**Crystals that contain phosphorus, minimum optical phonon frequency and effective hole mass**

Here are 11 crystals that contain phosphorus. Their minimum optical phonon frequency and effective hole mass were calculated with PBEsol in VASP.

\begin{tabular}{lrrr}
\hline
crystal & structure & min. optical phonon at Γ (cm⁻¹) & hole mass (mₑ) \\
\hline
BPC2 & P222\_1 & 374 & 0.286 \\
KNa2P & Heusler & 126 & 0.306 \\
PtP2 & Pa-3 & 126 & 0.222 \\
Al2GaP2N & Imm2 & 105 & 0.316 \\
CaMg2BiP & P3m1 & 102 & 0.204 \\
ZnGeP2 & I-42d & 93 & 0.185 \\
AlGa3P4 & Amm2 & 74 & 0.235 \\
Ga3B2P5 & R3m & 64 & 0.261 \\
Al2Ga2SbP3 & Pm & 64 & 0.205 \\
Al3InAs2P2 & Pmm2 & 60 & 0.247 \\
Al5As4P & R3m & 51 & 0.263 \\
\hline
\end{tabular}

BPC2 tops the table in minimum optical phonon frequency with 374 cm⁻¹, while Al5As4P sits at the bottom with 51 cm⁻¹. Sorting by the effective hole mass does not sort the minimum optical phonon frequency in any clear way.